Density, volume per atom and formation energy of crystals of two elements

This section reports the density, volume per atom and formation energy of 19 crystals of two elements. The values were computed at the PBEsol level using VASP. Mean atomic masses are taken from the formula of each crystal.

| crystal | density (g/cm³) | volume per atom (Å³) | mean atomic mass (u) | formation energy (eV/atom) |
|---|---|---|---|---|
| WSe3 (P4/nmm) | 5.232 | 33.387 | 105 | 0.233 |
| SrIn4 (I4/mmm) | 6.375 | 28.492 | 109 | −0.304 |
| RuSb4 (P-1) | 7.762 | 25.162 | 118 | −0.036 |
| Zr5Hf (P6/mmm) | 7.975 | 22.023 | 106 | −0.022 |
| Zn2Bi (P6_3/mmc) | 8.980 | 20.940 | 113 | 0.267 |
| Hf3Ti (Imm2) | 11.881 | 20.383 | 146 | 0.029 |
| TaAs (wurtzite) | 11.773 | 18.045 | 128 | 0.166 |
| In2Co (C2/c) | 9.036 | 17.676 | 96 | −0.024 |
| LiAg7 (Fm-3m) | 9.664 | 16.367 | 95 | −0.068 |
| W2Mo3 (I4/mmm) | 14.054 | 15.490 | 131 | −0.010 |
| WMo3 (P-1) | 12.675 | 15.449 | 118 | −0.006 |
| CdPt7 (Fm-3m) | 20.004 | 15.336 | 185 | −0.114 |
| Al5Co (P2/m) | 3.737 | 14.356 | 32 | −0.135 |
| Cu3Sn (Pmmn) | 9.268 | 13.857 | 77 | −0.024 |
| NiIr (Cmmm) | 16.335 | 12.753 | 125 | 0.237 |
| NiMo (P4/mmm) | 10.081 | 12.736 | 77 | −0.008 |
| ZnCu (CsCl type) | 8.650 | 12.375 | 64 | −0.096 |
| Cu3Ge (Cu3Au type) | 8.915 | 12.259 | 66 | −0.023 |
| Ni2Si (P-62m) | 7.554 | 10.659 | 48 | −0.626 |

The density ranges from 3.737 g/cm³ for Al5Co to 20.004 g/cm³ for CdPt7. The table shows a tendency for the mean atomic mass to grow as the density grows. The tendency does not hold for NiMo and RuSb4: NiMo has the higher density, 10.081 g/cm³ against 7.762 g/cm³, but a lower mean atomic mass, 77 u against 118 u. The heavier atoms of RuSb4 would, taken alone, make it denser than NiMo. Its atoms, however, take up more room. The volume per atom is 25.162 Å³ for RuSb4 and 12.736 Å³ for NiMo. Since density is mean atomic mass over volume per atom, this difference decides the outcome. The tendency is broken once more by Cu3Sn in comparison with SrIn4. Of the two, Cu3Sn shows the higher density, 9.268 g/cm³ as opposed to 6.375 g/cm³. Its mean atomic mass of 77 u is lower than that of SrIn4, which is 109 u. Of the two, SrIn4 is the less dense, although its atoms are heavier. The reason is that its atoms take up more room, with a volume per atom of 28.492 Å³ against 13.857 Å³ for Cu3Sn. Density is the mean atomic mass divided by the volume per atom. The larger volume therefore outweighs the higher mass.